# Calculated Poisson's ratio, longitudinal speed of sound and minimum optical phonon frequency of crystals of space group R3m

In this exercise we examine 15 crystals of space group R3m. The table reports their Poisson's ratio, longitudinal speed of sound and minimum optical phonon frequency, each calculated with PBEsol as implemented in the unnamed code.

```
crystal      Poisson's ratio  longitudinal speed of sound (km/s)  min. optical phonon at Γ (cm⁻¹)
AlIn3Sb3P             0.2913                                 4.0                            39.09
K4CdAsP               0.2881                                 3.4                            43.87
Al2GaIn2N5            0.2959                                 6.9                            59.63
Cd5Te4Se              0.3499                                 3.3                            20.92
AlGaPN                0.2820                                 7.1                           119.62
Ga2In3As3P2           0.2789                                 4.6                            34.26
CdCu3SiSnO8           0.3968                                 5.5                            72.02
Ge2SnN4               0.2470                                 7.4                           122.75
AgInTe2               0.3856                                 3.1                            25.45
GaIn3Sb2P2            0.2892                                 4.1                            29.50
HfAlCN                0.2939                                 6.5                           154.36
GaHgSbTe              0.3019                                 3.3                            26.28
Zn2Cd2TeS3            0.3591                                 4.1                            22.47
Ga3In2Sb5             0.2766                                 3.8                            26.90
Ga2In5Sb7             0.2867                                 3.6                            20.53
```

On the whole, crystals with a higher minimum optical phonon frequency also have a higher longitudinal speed of sound. One exception is K4CdAsP. Its minimum optical phonon frequency of 43.87 cm⁻¹ exceeds the 22.47 cm⁻¹ of Zn2Cd2TeS3, while its longitudinal speed of sound, at 3.4 km/s, is lower than that of Zn2Cd2TeS3, at 4.1 km/s. Averaged over the 4 crystals that contain nitrogen, the minimum optical phonon frequency is 114.09 cm⁻¹. For the remaining crystals the mean is 32.84 cm⁻¹. Among these crystals, HfAlCN has the highest minimum optical phonon frequency and Ga2In5Sb7 the lowest.